Collected here are 10 crystals of two elements together with their Fermi velocity and density of states near the Fermi level, as calculated in VASP with PBE+rVV10L. The geometries were taken from an earlier relaxation with PBEsol, a method different from the one used here. Only the mean atomic mass is not a calculated result. It is obtained from the formula.

```
crystal,structure,mean Fermi velocity (×10⁵ m/s),DOS within 0.2 eV of the Fermi level (states/eV per atom),mean atomic mass (u)
WGe2,I4/mmm,4.6,0.26,109.7
ZrN,NiAs type,5.7,0.34,52.6
WAs2,I4/mmm,5.7,0.64,111.2
V2H,C2/m,3.5,0.71,34.3
VIr3,I4/mmm,4.2,0.74,156.9
TiIn,P4/mmm,3.7,0.79,81.3
FeCo,Cmmm,3.7,0.86,57.4
NbRu,Cmmm,4.5,1.22,97.0
ZrCu,CsCl type,3.0,1.36,77.4
CoRh,R-3m,3.6,1.50,80.9
```

Crystals with a higher density of states near the Fermi level tend to have a lower Fermi velocity. Not every pair fits, however. Compared with V2H, NbRu has the higher density of states near the Fermi level, 1.22 states/eV per atom against 0.71 states/eV per atom, and still its Fermi velocity of 4.5 ×10⁵ m/s is higher than the 3.5 ×10⁵ m/s of V2H. Among these crystals, WGe2 has the lowest density of states near the Fermi level, 0.26 states/eV per atom, and CoRh the highest, 1.50 states/eV per atom.